## Crystals that contain silicon and their calculated maximum atomic spin moment and volume per atom

For 10 crystals that contain silicon, the table reports maximum atomic spin moment and volume per atom as obtained from calculations with PBE+U. These calculations were carried out in VASP. The mean atomic mass is not a calculated result. It follows directly from the chemical formula.

| crystal | structure | max. spin moment of an atom (μB) | mean atomic mass (u) | volume per atom (Å³) |
|---|---|---|---|---|
| MgNi3Si2O8 | P-3m1 | 1.8 | 27.47 | 10.59 |
| Eu2Cu5Si8 | P-3m1 | 6.7 | 56.42 | 17.10 |
| GdRe3MoSi2 | Pnnm | 6.9 | 124.00 | 16.96 |
| Eu2YSi2Ge3 | Fdd2 | 6.7 | 83.36 | 23.61 |
| SrNi3Si4O12 | C2 | 1.8 | 28.40 | 11.39 |
| Gd2AuSi2Ge | Fmmm | 6.9 | 106.71 | 20.91 |
| Eu6Si5C2 | Pmmn | 6.8 | 82.79 | 24.56 |
| Eu2LuRh2Si3 | Cmcm | 6.7 | 96.12 | 21.26 |
| Na2Mn2Si2O7 | Ama2 | 4.6 | 24.92 | 13.62 |
| Fe6SiO8 | P6_3mc | 3.7 | 32.74 | 15.19 |

A mean maximum atomic spin moment of 3.0 μB is found for the 4 crystals that contain oxygen. The other crystals give a mean of 6.8 μB. In most cases, a higher mean atomic mass goes with a larger maximum atomic spin moment. One exception concerns SrNi3Si4O12 and Na2Mn2Si2O7. Of the two, SrNi3Si4O12 has the higher mean atomic mass, at 28.40 u compared with 24.92 u. Its maximum atomic spin moment of 1.8 μB is nevertheless smaller than the 4.6 μB found for Na2Mn2Si2O7. Another exception involves Eu2LuRh2Si3 and Eu6Si5C2. Here Eu2LuRh2Si3 has a higher mean atomic mass, 96.12 u versus 82.79 u. Its maximum atomic spin moment of 6.7 μB is still smaller than the 6.8 μB of Eu6Si5C2.